# Computed volume per atom, band gap and density: crystals that contain gallium

The table lists volume per atom, band gap and density for 17 crystals that contain gallium, calculated with r2SCAN in VASP.

| crystal | structure | volume per atom (Å³) | band gap (eV) | density (g/cm³) |
|---|---|---|---|---|
| Ga4Sb3As | P3m1 | 27.3 | 0.0 | 5.5 |
| GaGe2 | P6/mmm | 21.6 | 0.0 | 5.5 |
| LuGaP2 | P4/mmm | 19.7 | 0.0 | 6.5 |
| GaSb3 | Cu3Au type | 25.9 | 0.0 | 7.0 |
| GaIn3As4 | I-42m | 27.0 | 0.2 | 5.5 |
| Ga4SbAs3 | I-42m | 24.2 | 0.6 | 5.4 |
| Ga3BAs4 | P-4m2 | 20.3 | 0.8 | 5.3 |
| La3GaN4 | Pm | 19.0 | 0.9 | 5.9 |
| GaIn3P4 | Amm2 | 24.3 | 1.0 | 4.6 |
| Ga4SbP3 | P-4m2 | 22.2 | 1.0 | 4.6 |
| Ga3BAs4 | I-42m | 20.1 | 1.2 | 5.4 |
| Ga4P3N | I-42m | 17.6 | 1.2 | 4.5 |
| Ga3AlAs4 | P-43m | 22.8 | 1.3 | 4.9 |
| Ga4AsP3 | P3m1 | 20.9 | 1.4 | 4.4 |
| Ga3InP4 | P-43m | 21.6 | 1.6 | 4.3 |
| GaS | P6_3/mmc | 22.4 | 2.1 | 3.8 |
| Ga3AlN4 | Cmm2 | 11.2 | 2.7 | 5.4 |

Where the band gap is larger, the density is usually lower. One case against the tendency is Ga3AlN4 versus Ga4P3N: band gap 2.7 eV against 1.2 eV, but density 5.4 g/cm³ against 4.5 g/cm³, so the density of Ga3AlN4 is higher.